For 15 crystals that contain tin, density and formation energy were calculated with PBE, using VASP.

| crystal | density (g/cm³) | formation energy (eV/atom) |
|---|---|---|
| Au4SnSb (R3) | 13.42 | -0.0223 |
| Yb3SnO (Pm-3m) | 10.12 | -1.7979 |
| LaSnPb2 (P4/mmm) | 9.33 | -0.4871 |
| In2Ag4SnSb (Pmm2) | 8.24 | 0.0588 |
| LaYCo6Sn4 (P6/mmm) | 8.16 | -0.1400 |
| Mn2FeSn (Heusler) | 8.14 | 0.1138 |
| HfSn3O8 (C2/m) | 7.24 | -2.1045 |
| In3Sn (Cmmm) | 6.95 | 0.0087 |
| SnBi2Te4 (Cccm) | 6.88 | -0.1468 |
| Hf2TiSnO8 (P2) | 6.63 | -2.9285 |
| Ba2CaSn3O9 (Amm2) | 6.31 | -2.1357 |
| Sr2RuSnO6 (C2/m) | 6.18 | -1.9653 |
| SiGeSnN4 (Cm) | 6.08 | -0.1179 |
| Si3Ge3Sn4 (Imm2) | 4.70 | 0.1171 |
| Si3GeSn2 (Imm2) | 4.21 | 0.1297 |

Here the density says little about the formation energy. Density ranges from 4.21 g/cm³ for Si3GeSn2 to 13.42 g/cm³ for Au4SnSb. PBE tends to overestimate volumes slightly, so the densities here are likely slightly too low.